**Work function and density of states near the Fermi level in a set of films with (11-20) faces**

The work function and density of states near the Fermi level shown below were not measured but calculated, with BLYP in SIESTA 5.4.2, for 6 films with (11-20) faces. For these calculations we started from crystal structures that had been relaxed with PBE.

<table>
<tr><th>crystal</th><th>crystal structure</th><th>film</th><th>work function (eV)</th><th>DOS within 0.2 eV of the Fermi level (states/eV per atom)</th></tr>
<tr><td>PtRh(11-20)</td><td>R-3m</td><td>9.7 Å</td><td>4.6</td><td>1.93</td></tr>
<tr><td>Cr2SbAs(11-20)</td><td>P-6m2</td><td>7.6 Å</td><td>4.3</td><td>0.61</td></tr>
<tr><td>NbWCN(11-20)</td><td>P3m1</td><td>5.9 Å</td><td>3.6</td><td>0.64</td></tr>
<tr><td>TaVC2(11-20)</td><td>R-3m</td><td>9.2 Å</td><td>3.6</td><td>0.46</td></tr>
<tr><td>TaS(11-20)</td><td>WC type</td><td>9.8 Å</td><td>3.5</td><td>0.67</td></tr>
<tr><td>TiCu(11-20)</td><td>WC type</td><td>6.8 Å</td><td>2.9</td><td>1.26</td></tr>
</table>

The work function and the density of states near the Fermi level do not seem to follow each other in any clear way for the crystals listed. Of all the crystals listed, PtRh(11-20) has the highest density of states near the Fermi level (1.93 states/eV per atom) and TaVC2(11-20) the lowest (0.46 states/eV per atom).